### Crystals of space group I-42d: minimum direct gaps

What follows is a table of minimum direct gaps for 14 crystals of space group I-42d, computed with LAK in VASP. Before these runs, all structures were relaxed with PBE. Mean atomic mass in the table comes from the formula, not from the calculations.

| crystal | minimum direct gap (eV) | mean atomic mass (u) |
|---|---|---|
| GeSe2 | 2.283 | 77 |
| Ge2SiN4 | 3.370 | 33 |
| AgBO2 | 2.274 | 38 |
| LiBO2 | 8.446 | 12 |
| Si2PbN4 | 1.477 | 46 |
| MgHfN2 | 3.334 | 58 |
| LiInTe2 | 2.065 | 94 |
| Si2GeN4 | 4.056 | 26 |
| CdGeP2 | 1.496 | 62 |
| InAgSe2 | 0.632 | 95 |
| HfSi2N4 | 3.886 | 42 |
| ZnGeP2 | 2.057 | 50 |
| ZrSi2N4 | 3.798 | 29 |
| Hf2SiN4 | 2.370 | 63 |

By and large, the mean atomic mass is lower for crystals whose minimum direct gap is larger. Compare GeSe2 with Si2PbN4: GeSe2 has the larger minimum direct gap, 2.283 eV against 1.477 eV, while its mean atomic mass of 77 u is higher than the 46 u of Si2PbN4. Another case that goes against the trend is MgHfN2 versus AgBO2. MgHfN2 has the larger minimum direct gap (3.334 eV against 2.274 eV), yet its mean atomic mass of 58 u is higher than the 38 u of AgBO2. Of all entries, LiBO2 shows the largest minimum direct gap, 8.446 eV, and InAgSe2 the smallest, 0.632 eV.